We take 10 films with (100) faces and compare their minimum direct gap, mean nearest-neighbour distance and electron affinity, calculated with PBEsol using the unnamed plane-wave code.

\begin{tabular}{lrrrrr}
\hline
crystal & crystal structure & film & minimum direct gap (eV) & mean nearest-neighbour distance (Å) & electron affinity (eV) \\
\hline
MgZn2Hg2Te5(100) & I-4m2 & 6.7 Å & 0.9 & 2.675 & 4.011 \\
ZnCd2Te3(100) & Imm2 & 6.7 Å & 1.6 & 2.660 & 3.647 \\
CdHg2Se2S(100) & Cmc2\_1 & 6.4 Å & 1.5 & 2.558 & 4.346 \\
Mg2InCuS4(100) & I-42m & 8.4 Å & 1.3 & 2.364 & 3.896 \\
Zn4TeSe2S(100) & I-42m & 11.4 Å & 0.8 & 2.348 & 4.150 \\
Ag3PSe4(100) & Pmn2\_1 & 7.8 Å & 1.5 & 2.347 & 4.053 \\
LaZnPO(100) & P4/nmm & 12.0 Å & 1.0 & 2.339 & 2.860 \\
Li3SbO4(100) & I4/mmm & 10.4 Å & 1.9 & 1.980 & 4.027 \\
KLaTi2O6(100) & I-42m & 5.5 Å & 3.2 & 1.967 & 1.998 \\
SiGeO4(100) & C2/m & 8.7 Å & 0.4 & 1.781 & 6.133 \\
\hline
\end{tabular}

The mean nearest-neighbour distance spans from SiGeO4(100), at 1.781 Å, to MgZn2Hg2Te5(100), at 2.675 Å. Sorting by mean nearest-neighbour distance does not put the minimum direct gap in any recognisable order.